Computed band gap and electron affinity across films that contain gallium

For each of 10 films that contain gallium, the table gives the band gap and electron affinity as calculated with PBE0@PBE in GPAW. Structures come from an earlier relaxation with PBEsol.

| crystal | crystal structure | film | band gap (eV) | electron affinity (eV) |
|---|---|---|---|---|
| Ga5In2N7(110) | – | 11 Å, In at the surface | 1.916 | 3.93 |
| AlGaSbAs(11-20) | R3m | 8.3 Å | 1.987 | 3.55 |
| GaAs(10-10) | wurtzite | 13.9 Å | 2.120 | 3.45 |
| Ba3GaN3(0001) | P6_3/m | 8.5 Å | 2.156 | 1.78 |
| AlGa2As3(010) | Imm2 | 18.1 Å | 2.178 | 3.62 |
| GaInN2(010) | Cm | 5.0 Å | 2.360 | 4.19 |
| Ga2AsP(11-20) | P3m1 | 7.8 Å | 2.858 | 3.22 |
| GaN(110) | – | 11 Å, Ga at the surface | 3.479 | 3.53 |
| LiGaS2(11-20) | P3m1 | 7.6 Å | 3.856 | 3.32 |
| GaPO4(100) | I-4 | 4.9 Å | 5.689 | 4.27 |

The electron affinity does not follow the band gap in any clear way here. Compare Ba3GaN3(0001) and AlGa2As3(010): close in band gap (2.156 eV, 2.178 eV), they are well apart in electron affinity (1.78 eV, 3.62 eV). Of all the entries, GaPO4(100) has the largest electron affinity, at 4.27 eV. The smallest electron affinity, 1.78 eV, is found for Ba3GaN3(0001).